## Comparing elastic constant C33, mean nearest-neighbour distance and elastic constant C12 across crystals of space group P-62m

Below, the table shows the elastic constant C33, mean nearest-neighbour distance and elastic constant C12 of 6 crystals of space group P-62m, as we calculate them with SevenNet-l3i5 in SevenNet.

```
crystal      C33 (GPa)  mean nearest-neighbour distance (Å)  C12 (GPa)
Ta4V2C3N3        726.1                                 2.16     160.90
Zr3Cu3PdSi2      181.4                                 2.53      79.92
Sc6GaTe2         104.5                                 2.91      65.32
Mg4AsCl5          85.6                                 2.53      39.14
Mg4AsBr5          74.7                                 2.62      33.02
Mg4AsI5           56.3                                 2.73      25.26
```

The order of the crystals by elastic constant C33 matches their order by elastic constant C12 without any exception. The series Mg4AsCl5 85.6 GPa, Mg4AsBr5 74.7 GPa, Mg4AsI5 56.3 GPa replaces one element by the next one down its group, and each step lowers the elastic constant C33.